For 7 crystals that contain nitrogen, we calculated the density, volume per atom and minimum direct gap with r2SCAN in VASP, and the results are listed in the table. Do not confuse the mean atomic mass with the calculated values. It is taken from the formula.

| crystal | structure | density (g/cm³) | volume per atom (Å³) | mean atomic mass (u) | minimum direct gap (eV) |
|---|---|---|---|---|---|
| Ba2NF | R-3m | 5.58 | 22.88 | 76.9 | 1.2 |
| Sc2InN3 | I-4m2 | 4.58 | 14.90 | 41.1 | 2.3 |
| Sc2AlInN4 | I-4m2 | 5.38 | 11.11 | 36.0 | 2.0 |
| Cu2CN2 | I4/mmm | 4.55 | 12.19 | 33.4 | 1.3 |
| Al3InN4 | I4/mmm | 5.50 | 9.51 | 31.5 | 4.0 |
| Sc3AlN4 | I4/mmm | 4.20 | 10.77 | 27.2 | 0.8 |
| Mg3Al2N4 | C2/c | 3.14 | 10.74 | 20.3 | 3.5 |

On the whole, mean atomic mass and density move in the same direction here. Crystals with a higher mean atomic mass mostly show a higher density. A counterexample is Sc2InN3, which has a higher mean atomic mass than Al3InN4 (41.1 u against 31.5 u) and still a density that is lower (4.58 g/cm³ against 5.50 g/cm³). Although the atoms of Sc2InN3 are heavier than those of Al3InN4, Sc2InN3 is the less dense of the two. This comes from the volume per atom: 14.90 Å³ for Sc2InN3 against 9.51 Å³ for Al3InN4. Since density is mass per volume, the larger volume outweighs the larger mass. Among the crystals that contain indium, of which there are 3, the density averages 5.15 g/cm³. The rest of the table averages 4.37 g/cm³. Of all the crystals listed, Ba2NF has the highest density (5.58 g/cm³) and Mg3Al2N4 the lowest (3.14 g/cm³).